This file covers 11 crystals of space group Pm that contain nitrogen. Their band gap, lattice parameter b and volume per atom are results of calculations with PBE in SIESTA 5.4.2, not measured values.

```
crystal       band gap (eV)  b (Å)  volume per atom (Å³)
In4SbAs2N              0.00  4.250                27.585
Ga4SbAs2N              0.00  3.961                22.067
Al4SbAs2N              0.00  3.879                21.053
ScGa2InN4              1.47  3.390                13.628
Ga3InN4                0.81  3.313                12.921
Hf3Si2GeN8             2.09  3.218                14.169
Hf2Si2GeSnN8           1.90  3.217                14.231
HfGe5N8                1.26  3.188                13.680
SiGe5N8                2.03  3.099                12.576
Ta3Nb3C4N2             0.00  2.962                12.056
TaNb4C2N3              0.00  2.873                11.198
```

The values of the lattice parameter b and of the band gap appear unrelated across these crystals. The mean band gap is 2.01 eV for the 3 crystals that contain silicon and 0.44 eV for the rest of the table.